Here we turn to 16 crystals that contain niobium. Their densities of states near the Fermi level, as listed in the table, come from calculations with PBEsol performed in VASP 6.6.1. Strictly speaking, the mean atomic mass is not an outcome of the calculations but a consequence of the composition given by the formula.

```
crystal,structure,mean atomic mass (u),DOS within 0.2 eV of the Fermi level (states/eV per atom)
NbSn,P6_3mc,105.81,1.374
KLiNbCl6,F-43m,39.07,0.776
Li2NbBiSe6,R-3,78.96,0.641
NbMoN2,P3m1,54.22,0.600
NbVC,P3m1,51.95,0.593
Ti2TaNbSi4,Pmm2,60.24,0.536
Nb2CrCN2,Immm,46.31,0.487
TiNb3N4,R-3m,47.83,0.469
NbW2Mo,Cmm2,139.13,0.417
TaNbN2,P4/mmm,75.47,0.395
TaNbWC3,I4mm,82.29,0.385
TaNb3C4,R-3m,63.46,0.358
TaNb3C4,C2/m,63.46,0.354
Ta4NbC5,R-3m,87.68,0.340
TiNbAl6,Cmmm,37.83,0.316
Hf2NbN3,P-3m1,81.98,0.314
```

In this set, knowing the density of states near the Fermi level of a crystal says little about its mean atomic mass. Consider TiNbAl6 and Hf2NbN3. Their density of states near the Fermi level is practically the same, 0.316 states/eV per atom against 0.314 states/eV per atom, but their mean atomic mass is not, at 37.83 u against 81.98 u. Within this set, NbSn shows the highest density of states near the Fermi level and Hf2NbN3 the lowest.